## Effective electron mass and minimum direct gap for a set of crystals of three elements

We calculate the effective electron mass and minimum direct gap of 11 crystals of three elements. We use LDA and run the calculations in VASP 6.6.1. The table below shows the results. We take the structures as relaxed with PBEsol. No calculation gives the mean atomic mass. We take it from the formula.

```json
[
  {"crystal": "Cu5AuI6", "structure": "P3m1", "electron mass (mₑ)": 0.12, "mean atomic mass (u)": 106.34, "minimum direct gap (eV)": 0.710},
  {"crystal": "PtSnS4", "structure": "Imma", "electron mass (mₑ)": 0.42, "mean atomic mass (u)": 73.67, "minimum direct gap (eV)": 0.885},
  {"crystal": "Cd4SnS6", "structure": "Cc", "electron mass (mₑ)": 0.15, "mean atomic mass (u)": 69.16, "minimum direct gap (eV)": 0.953},
  {"crystal": "ZrHf3O8", "structure": "I-42m", "electron mass (mₑ)": 0.78, "mean atomic mass (u)": 62.89, "minimum direct gap (eV)": 4.294},
  {"crystal": "TaNbS5", "structure": "P2/m", "electron mass (mₑ)": 0.40, "mean atomic mass (u)": 62.02, "minimum direct gap (eV)": 0.463},
  {"crystal": "Ta2ZnO6", "structure": "P4_2/mnm", "electron mass (mₑ)": 0.90, "mean atomic mass (u)": 58.14, "minimum direct gap (eV)": 2.716},
  {"crystal": "ScAgS2", "structure": "R3m", "electron mass (mₑ)": 0.64, "mean atomic mass (u)": 54.24, "minimum direct gap (eV)": 1.722},
  {"crystal": "Cu4SO", "structure": "P-43m", "electron mass (mₑ)": 0.18, "mean atomic mass (u)": 50.37, "minimum direct gap (eV)": 1.167},
  {"crystal": "Zn3TeO6", "structure": "R3", "electron mass (mₑ)": 0.22, "mean atomic mass (u)": 41.97, "minimum direct gap (eV)": 1.243},
  {"crystal": "Na2GeO3", "structure": "Cmc2_1", "electron mass (mₑ)": 0.41, "mean atomic mass (u)": 27.77, "minimum direct gap (eV)": 3.228},
  {"crystal": "Si2GeO6", "structure": "C2", "electron mass (mₑ)": 0.52, "mean atomic mass (u)": 24.98, "minimum direct gap (eV)": 4.737}
]
```

The effective electron mass of Ta2ZnO6 is 0.90 mₑ. This is the largest value here. The smallest value belongs to Cu5AuI6, at 0.12 mₑ. Crystals with a larger effective electron mass mostly have a larger minimum direct gap as well. An exception is PtSnS4 against Zn3TeO6. Its effective electron mass is larger (0.42 mₑ against 0.22 mₑ), yet its minimum direct gap is smaller (0.885 eV against 1.243 eV). TaNbS5 and Cd4SnS6 also break the trend. TaNbS5 has the larger effective electron mass, 0.40 mₑ against 0.15 mₑ. Yet its minimum direct gap is smaller than that of Cd4SnS6, 0.463 eV against 0.953 eV.